**Table of maximum zone-centre phonon frequency without LO shift, volume per atom and minimum optical phonon frequency for crystals that contain oxygen**

The following table gives the maximum zone-centre phonon frequency without LO shift, volume per atom and minimum optical phonon frequency of 6 crystals that contain oxygen. The values are results of PET-OMat-S calculations carried out in UPET.

```json
[
  {"crystal": "MgNiO2 (R-3m)", "max. phonon at Γ, no LO shift (cm⁻¹)": 542.07, "volume per atom (Å³)": 9.5, "min. optical phonon at Γ (cm⁻¹)": 225.7},
  {"crystal": "ZrTi2VO8 (Cmm2)", "max. phonon at Γ, no LO shift (cm⁻¹)": 763.45, "volume per atom (Å³)": 11.2, "min. optical phonon at Γ (cm⁻¹)": -100.8},
  {"crystal": "Zr2HfVO8 (I-42m)", "max. phonon at Γ, no LO shift (cm⁻¹)": 708.51, "volume per atom (Å³)": 11.2, "min. optical phonon at Γ (cm⁻¹)": 82.5},
  {"crystal": "W3MoO12 (P4)", "max. phonon at Γ, no LO shift (cm⁻¹)": 1004.54, "volume per atom (Å³)": 14.2, "min. optical phonon at Γ (cm⁻¹)": -135.6},
  {"crystal": "Sr2NbSbO6 (P4/mmm)", "max. phonon at Γ, no LO shift (cm⁻¹)": 509.11, "volume per atom (Å³)": 14.7, "min. optical phonon at Γ (cm⁻¹)": -102.6},
  {"crystal": "HfPbSO2 (P4/mmm)", "max. phonon at Γ, no LO shift (cm⁻¹)": 465.41, "volume per atom (Å³)": 17.7, "min. optical phonon at Γ (cm⁻¹)": -150.3}
]
```

On the whole, the volume per atom is smaller where the minimum optical phonon frequency is higher. An exception is Sr2NbSbO6: its minimum optical phonon frequency is higher than that of W3MoO12 (-102.6 cm⁻¹ against -135.6 cm⁻¹), yet its volume per atom is larger (14.7 Å³ against 14.2 Å³). The volume per atom ranges from 9.5 Å³ for MgNiO2 to 17.7 Å³ for HfPbSO2. With nearly equal minimum optical phonon frequency, -100.8 cm⁻¹ for ZrTi2VO8 and -102.6 cm⁻¹ for Sr2NbSbO6, the two crystals differ clearly in volume per atom: 11.2 Å³ against 14.7 Å³.

Any negative phonon frequency in the table is to be read as an imaginary frequency. It indicates that the structure is unstable in this form.